## Crystals of space group R-3: calculated volume per atom, density and minimum direct gap

The table below collects the calculated volume per atom, density and minimum direct gap of 9 crystals of space group R-3, obtained with PBEsol in Quantum ESPRESSO.

| crystal | volume per atom (Å³) | density (g/cm³) | minimum direct gap (eV) |
|---|---|---|---|
| Li2NbSbO6 | 10.53 | 5.12 | 3.283 |
| KNbO3 | 14.97 | 3.99 | 4.035 |
| RbSbF6 | 16.76 | 3.98 | 5.012 |
| Li2VSbO6 | 9.77 | 4.80 | 2.004 |
| Na2MoSiO6 | 9.90 | 4.46 | 1.546 |
| Li2TaSbO6 | 10.48 | 6.53 | 3.429 |
| MnGeO3 | 10.36 | 5.63 | 1.152 |
| CsSbF6 | 18.57 | 4.12 | 5.089 |
| Ba2CdB6O12 | 12.11 | 4.21 | 4.853 |

Where the volume per atom is larger, the minimum direct gap is usually larger too. An exception appears with MnGeO3 and Li2VSbO6. Although MnGeO3 has the larger volume per atom (10.36 Å³ against 9.77 Å³), its minimum direct gap of 1.152 eV is smaller than the 2.004 eV of Li2VSbO6. Going down the group in the series Li2VSbO6 2.004 eV, Li2NbSbO6 3.283 eV, Li2TaSbO6 3.429 eV, the minimum direct gap increases throughout.

As with any calculations of this type, they do not establish that all of these crystals can be made, and some exist only on paper.